Results for crystals that contain manganese: mean nearest-neighbour distance, density and maximum atomic spin moment

Here are 16 crystals that contain manganese. For each one we give the mean nearest-neighbour distance, density and maximum atomic spin moment, calculated with PBEsol in SIESTA.

| crystal | structure | mean nearest-neighbour distance (Å) | density (g/cm³) | max. spin moment of an atom (μB) |
|---|---|---|---|---|
| MnAlRu2 | Heusler | 2.56 | 9.1 | 2.4 |
| Mn2CuBiSe4 | Cm | 2.48 | 6.0 | 4.2 |
| MnZnS2 | Cm | 2.32 | 3.9 | 4.1 |
| Mn2CuSbSe4 | Cm | 2.47 | 5.3 | 4.1 |
| Mn2Co2N | P4/mmm | 2.00 | 7.9 | 2.0 |
| Mn3Co3S2O4 | C2/m | 2.05 | 6.3 | 2.8 |
| MnSb | NiAs type | 2.71 | 7.5 | 3.1 |
| MnAg3 | Cmmm | 2.83 | 9.7 | 4.1 |
| Mn2FePd3 | Cmmm | 2.64 | 9.6 | 3.9 |
| MnIn4Cu | I422 | 2.77 | 8.2 | 2.8 |
| MnGaNi2 | Heusler | 2.48 | 8.6 | 3.4 |
| MnInCdCu | P4mm | 2.75 | 8.8 | 3.4 |
| MnInF4 | P-43m | 1.97 | 3.7 | 4.3 |
| Ba2MnHgO4 | P4/mmm | 2.22 | 7.2 | 2.6 |
| MnSnO3 | R3c | 2.07 | 6.1 | 4.4 |
| Mn2CuAsSe4 | Cm | 2.44 | 5.1 | 4.1 |

The density spans a range from 3.7 g/cm³ for MnInF4 to 9.7 g/cm³ for MnAg3. In most cases a higher density goes with a larger mean nearest-neighbour distance. Compare Mn2Co2N with Mn2CuSbSe4. The density is 7.9 g/cm³ for Mn2Co2N and 5.3 g/cm³ for Mn2CuSbSe4. By the tendency, you would expect the opposite of what we find: the mean nearest-neighbour distance of Mn2Co2N is smaller, 2.00 Å against 2.47 Å. Here is a group series: Mn2CuAsSe4 5.1 g/cm³, Mn2CuSbSe4 5.3 g/cm³, Mn2CuBiSe4 6.0 g/cm³. Only one element is swapped, each time for the next one down. The density increases at each step. Among the crystals that contain selenium, 3 in all, the mean density is 5.5 g/cm³. Among the others it is 7.4 g/cm³.